For 8 crystals that contain oxygen, the band gap, density, mean nearest-neighbour distance and formation energy were calculated with PBE+D3(BJ) in VASP 6.6.1, and the results are collected in the following table.

| crystal | structure | band gap (eV) | density (g/cm³) | mean nearest-neighbour distance (Å) | formation energy (eV/atom) |
|---|---|---|---|---|---|
| Sr3Fe2Cl2O5 | I4/mmm | 0.000 | 4.8 | 2.28 | -2.2485 |
| ZnAg2SiO4 | P-3m1 | 0.000 | 6.2 | 1.98 | -1.0013 |
| AlCuSeO | R3m | 0.000 | 5.2 | 2.19 | -0.8505 |
| Bi3Te2O | P-3m1 | 0.000 | 9.0 | 2.86 | -0.3346 |
| SnSiO4 | C2 | 2.556 | 3.3 | 1.77 | -2.0600 |
| AsHO3 | R-3 | 2.746 | 4.5 | 1.61 | -0.8288 |
| GeO2 | P-3m1 | 2.972 | 5.2 | 1.94 | -1.5687 |
| VOF3 | P-42_1m | 3.253 | 3.0 | 1.73 | -2.5972 |

In general, a larger band gap is accompanied by a smaller mean nearest-neighbour distance, although the relation is not strict. Comparison of GeO2 with SnSiO4 shows a departure from this pattern. The band gap of GeO2 is larger (2.972 eV compared with 2.556 eV), whereas its mean nearest-neighbour distance is larger (1.94 Å compared with 1.77 Å).